The table contains 12 crystals that contain gallium together with their volume per atom and net spin moment per atom, which were calculated with PBE in VASP 6.6.1.

| crystal | volume per atom (Å³) | net moment per atom (μB) |
|---|---|---|
| CaGa9Fe (P6_3/mmc) | 18.2 | 0.0 |
| Mg3GaFe2 (Fd-3m) | 17.1 | 0.7 |
| Y2Ga10Fe (I4/mmm) | 19.1 | 0.0 |
| Mn2GaAg4Pb (R-3m) | 18.5 | 1.0 |
| Mn2Al4GaNi (Pmmm) | 13.7 | 0.6 |
| Zr6AlGa6Co16 (Fm-3m) | 13.6 | 0.2 |
| YCr6Al2Ga4 (Immm) | 14.7 | 0.0 |
| Zr9Ga14Fe7 (Fm-3m) | 16.9 | 0.0 |
| V6Ga16Rh7 (Fm-3m) | 15.4 | 0.4 |
| La2CrGa10 (I4/mmm) | 20.1 | 0.2 |
| Zr3Ga6Co2 (Pmmn) | 16.3 | 0.0 |
| Mn6Ga16Rh7 (Fm-3m) | 15.5 | 0.7 |

- I looked for a link between volume per atom and net spin moment per atom but found none that was clear in these data.
- Mg3GaFe2 (17.1 Å³) and Zr9Ga14Fe7 (16.9 Å³) were nearly matched in volume per atom, but not in net spin moment per atom, where Mg3GaFe2 had 0.7 μB and Zr9Ga14Fe7 had 0.0 μB.
- The 3 crystals that contain aluminium had a mean volume per atom of 14.0 Å³, while the mean for the remaining crystals was 17.5 Å³.